For 7 sheets that contain tellurium, the table gives the ionisation energy, electron affinity and minimum direct gap as LAK calculations in VASP yield them. We take the geometries from an earlier relaxation with PBE+D3(BJ).

<table>
<tr><th>crystal</th><th>form</th><th>ionisation energy (eV)</th><th>electron affinity (eV)</th><th>minimum direct gap (eV)</th></tr>
<tr><td>Sb2Te3</td><td>3 layers</td><td>4.3</td><td>4.14</td><td>0.202</td></tr>
<tr><td>Bi2Te2Se</td><td>3 layers</td><td>4.9</td><td>4.25</td><td>0.696</td></tr>
<tr><td>BiSb3Te6</td><td>single layer</td><td>5.0</td><td>3.98</td><td>0.998</td></tr>
<tr><td>Sc2Te3</td><td>2 layers</td><td>5.4</td><td>4.72</td><td>1.385</td></tr>
<tr><td>Ga2TeSe</td><td>2 layers</td><td>5.6</td><td>4.03</td><td>1.806</td></tr>
<tr><td>Bi2TeSe2</td><td>3 layers</td><td>5.7</td><td>4.56</td><td>1.121</td></tr>
<tr><td>InTe</td><td>single layer</td><td>5.7</td><td>3.57</td><td>2.272</td></tr>
</table>

Sb2Te3 has the smallest minimum direct gap of the set and InTe the largest, with 0.202 eV and 2.272 eV. A larger minimum direct gap usually goes with a higher ionisation energy, although the trend is not strict. One exception involves Ga2TeSe and Bi2TeSe2. Although Ga2TeSe has the larger minimum direct gap, with 1.806 eV against 1.121 eV, its ionisation energy of 5.6 eV is lower than that of Bi2TeSe2, 5.7 eV.